Using CP2K 2026.2 with LDA, we computed the mean nearest-neighbour distance, lattice parameter b and effective electron mass for a set of 10 crystals of space group Pm that contain nitrogen, listed in the table that follows. The calculations cover every crystal listed, but they don't show whether each one can be made, and some exist only on paper so far.

```
crystal	mean nearest-neighbour distance (Å)	b (Å)	electron mass (mₑ)
Si2GeSn3N8	1.8221	3.15	0.29
ScAl2InN4	1.9276	3.26	0.28
Sc2GaInN4	2.0156	3.42	0.21
Al2GaBN4	1.7249	2.97	0.38
Y2GaAsN4	1.9884	3.54	2.62
Al2GaInN4	1.9081	3.20	0.21
Mg3Al2Si3N8	1.7995	3.05	0.42
Y2GaBN4	1.8087	3.25	0.99
GaInB2N4	1.6115	2.74	0.28
Ge5SnN8	1.8255	3.10	0.26
```

Sc2GaInN4 stands out with the largest mean nearest-neighbour distance in the table (2.0156 Å), and GaInB2N4 has the smallest mean nearest-neighbour distance (1.6115 Å). There is a general tendency for a larger mean nearest-neighbour distance to come with a larger lattice parameter b, with some exceptions. Compare Y2GaBN4 with Ge5SnN8: the lattice parameter b is larger for Y2GaBN4 (3.25 Å against 3.10 Å), while the mean nearest-neighbour distance is smaller (1.8087 Å against 1.8255 Å).